Calculated values of formation energy, minimum optical phonon frequency, maximum zone-centre phonon frequency without LO shift and density for 7 crystals that contain copper follow. All runs used r2SCAN in VASP 6.6.1.

```
crystal,formation energy (eV/atom),min. optical phonon at Γ (cm⁻¹),"max. phonon at Γ, no LO shift (cm⁻¹)",density (g/cm³)
CuAgSe (Cmcm),-0.11,27,219.2,6.9
CoCuAgSn (Pmmm),0.26,79,209.7,9.8
TiCdCu2Se4 (I-42m),-0.70,50,325.6,5.4
Cu4ICl3 (P-43m),-0.48,44,221.8,4.8
CuAu2Sn (Heusler),0.05,72,118.4,13.5
CuAu3 (Cu3Au type),-0.03,80,157.8,16.8
Cu2HgGeS4 (I-42m),-0.38,45,373.1,5.5
```

The density is highest for CuAu3 (16.8 g/cm³) and lowest for Cu4ICl3 (4.8 g/cm³). As a rule, a higher density goes with a higher formation energy in this table. One exception: CuAu3 has a higher density than CoCuAgSn (16.8 g/cm³ against 9.8 g/cm³), while its formation energy is lower (-0.03 eV/atom against 0.26 eV/atom).